For 13 films that contain magnesium, the table gives the mean nearest-neighbour distance and surface energy as calculated with SevenNet-l3i5 using SevenNet 0.13.0.

```json
[
  {"crystal": "Mg3Zn2O5(100)", "crystal structure": "C2/m", "film": "17.5 Å", "mean nearest-neighbour distance (Å)": 2.0566, "surface energy (J/m²)": 2.2},
  {"crystal": "MgZn2CdO4(010)", "crystal structure": "Amm2", "film": "7.9 Å", "mean nearest-neighbour distance (Å)": 1.9473, "surface energy (J/m²)": 2.1},
  {"crystal": "Mg3ZnO4(010)", "crystal structure": "C2/m", "film": "4.5 Å", "mean nearest-neighbour distance (Å)": 2.0464, "surface energy (J/m²)": 2.0},
  {"crystal": "Sr2MgWO6(100)", "crystal structure": "I4/m", "film": "8.3 Å", "mean nearest-neighbour distance (Å)": 2.0153, "surface energy (J/m²)": 1.2},
  {"crystal": "ScAlMgO4(11-20)", "crystal structure": "R3m", "film": "8.2 Å", "mean nearest-neighbour distance (Å)": 1.9118, "surface energy (J/m²)": 1.2},
  {"crystal": "MgNb2O6(100)", "crystal structure": "P-42_1m", "film": "7.1 Å", "mean nearest-neighbour distance (Å)": 1.9057, "surface energy (J/m²)": 0.9},
  {"crystal": "Mg5ZnO6(100)", "crystal structure": "C2/m", "film": "6.3 Å", "mean nearest-neighbour distance (Å)": 2.1186, "surface energy (J/m²)": 0.9},
  {"crystal": "MgZnF4(100)", "crystal structure": "Cmmm", "film": "10.1 Å", "mean nearest-neighbour distance (Å)": 2.0016, "surface energy (J/m²)": 0.5},
  {"crystal": "Mg2Si(111)", "crystal structure": "antifluorite", "film": "14.6 Å", "mean nearest-neighbour distance (Å)": 2.7247, "surface energy (J/m²)": 0.5},
  {"crystal": "MgZn2S3(11-20)", "crystal structure": "P3m1", "film": "3.9 Å", "mean nearest-neighbour distance (Å)": 2.2753, "surface energy (J/m²)": 0.4},
  {"crystal": "Mg2SeS(110)", "crystal structure": "P4/mmm", "film": "10.6 Å", "mean nearest-neighbour distance (Å)": 2.6034, "surface energy (J/m²)": 0.3},
  {"crystal": "MgHgTeSe(11-20)", "crystal structure": "R3m", "film": "6.7 Å", "mean nearest-neighbour distance (Å)": 2.6572, "surface energy (J/m²)": 0.2},
  {"crystal": "NaMgSb(001)", "crystal structure": "P4/nmm", "film": "7.6 Å", "mean nearest-neighbour distance (Å)": 3.0968, "surface energy (J/m²)": 0.2}
]
```

NaMgSb(001) has the largest mean nearest-neighbour distance in the table (3.0968 Å). The smallest belongs to MgNb2O6(100) (1.9057 Å). The surface energy mostly falls as the mean nearest-neighbour distance rises across the table. One exception is Mg3Zn2O5(100). It has a larger mean nearest-neighbour distance than MgNb2O6(100), 2.0566 Å against 1.9057 Å, but a higher surface energy, 2.2 J/m² against 0.9 J/m². The mean nearest-neighbour distance hardly separates MgZn2CdO4(010) from ScAlMgO4(11-20) (1.9473 Å against 1.9118 Å), while the surface energy does (2.1 J/m² against 1.2 J/m²).